Values of bulk modulus and elastic constant C44 are given for 13 crystals of two elements. All were obtained from PET-OMat-S calculations performed with UPET.

\begin{tabular}{lrrr}
\hline
crystal & structure & bulk modulus (GPa) & C44 (GPa) \\
\hline
PtRu3 & Cu3Au type & 284.44 & 221 \\
MoSi & CsCl type & 194.07 & 81 \\
Nb8Ru & I4/mmm & 186.89 & 24 \\
YB6 & Pm-3m & 169.26 & 25 \\
Co3Cu & P-3m1 & 164.41 & 62 \\
Nb2Ge & CdI2 type & 151.50 & 46 \\
Ag4Pt & R-3m & 112.00 & 23 \\
CdAu & CsCl type & 87.02 & 33 \\
SnS2 & Pa-3 & 71.12 & 30 \\
BaSi2 & P4\_332 & 50.53 & 30 \\
LaBi & rock salt & 46.40 & 13 \\
InSb & zinc blende & 37.48 & 24 \\
Sr4Pb3 & I-43d & 25.04 & 2 \\
\hline
\end{tabular}

PtRu3 has the highest elastic constant C44 in the table, 221 GPa. The lowest value, 2 GPa, belongs to Sr4Pb3. A higher bulk modulus tends to accompany a higher elastic constant C44, though not in every case. Nb8Ru departs from this tendency: its bulk modulus is higher than that of CdAu (186.89 GPa against 87.02 GPa), yet its elastic constant C44 is lower (24 GPa against 33 GPa). The tendency is also not followed by Ag4Pt relative to BaSi2: with a higher bulk modulus (112.00 GPa as opposed to 50.53 GPa), Ag4Pt has a lower elastic constant C44 (23 GPa as opposed to 30 GPa).